## Crystals of space group Pmmm and their computed Fermi velocity, mean nearest-neighbour distance and density

Using VASP 6.6.1 with AM05, the Fermi velocity, mean nearest-neighbour distance and density were calculated for 7 crystals of space group Pmmm, and the table below presents them side by side. The mean atomic mass given in the table is not a result of the calculations but follows directly from the chemical formula.

```json
[
  {"crystal": "CuPd3", "mean Fermi velocity (×10⁵ m/s)": 2.4, "mean atomic mass (u)": 95.70, "mean nearest-neighbour distance (Å)": 2.6488, "density (g/cm³)": 11.5},
  {"crystal": "CuPt3", "mean Fermi velocity (×10⁵ m/s)": 2.7, "mean atomic mass (u)": 162.20, "mean nearest-neighbour distance (Å)": 2.6699, "density (g/cm³)": 19.0},
  {"crystal": "MnNiPdPt", "mean Fermi velocity (×10⁵ m/s)": 3.0, "mean atomic mass (u)": 103.78, "mean nearest-neighbour distance (Å)": 2.6302, "density (g/cm³)": 13.1},
  {"crystal": "AlNiAgPt", "mean Fermi velocity (×10⁵ m/s)": 4.0, "mean atomic mass (u)": 97.16, "mean nearest-neighbour distance (Å)": 2.6282, "density (g/cm³)": 11.8},
  {"crystal": "TiPtSi2", "mean Fermi velocity (×10⁵ m/s)": 4.4, "mean atomic mass (u)": 74.78, "mean nearest-neighbour distance (Å)": 2.6019, "density (g/cm³)": 9.0},
  {"crystal": "InNiCuAg", "mean Fermi velocity (×10⁵ m/s)": 6.4, "mean atomic mass (u)": 86.23, "mean nearest-neighbour distance (Å)": 2.6576, "density (g/cm³)": 9.9},
  {"crystal": "Zn2NiCu", "mean Fermi velocity (×10⁵ m/s)": 6.7, "mean atomic mass (u)": 63.25, "mean nearest-neighbour distance (Å)": 2.5141, "density (g/cm³)": 8.8}
]
```

Of all the crystals in the table, CuPt3 has the largest mean nearest-neighbour distance, at 2.6699 Å, whereas Zn2NiCu has the smallest mean nearest-neighbour distance, at 2.5141 Å. The table suggests that the mean nearest-neighbour distance follows the mean atomic mass in the same direction, so that a higher mean atomic mass generally goes along with a larger mean nearest-neighbour distance. A counterexample is provided by MnNiPdPt, whose mean atomic mass of 103.78 u is higher than the 86.23 u of InNiCuAg, while its mean nearest-neighbour distance (2.6302 Å) is nevertheless smaller than the 2.6576 Å of InNiCuAg.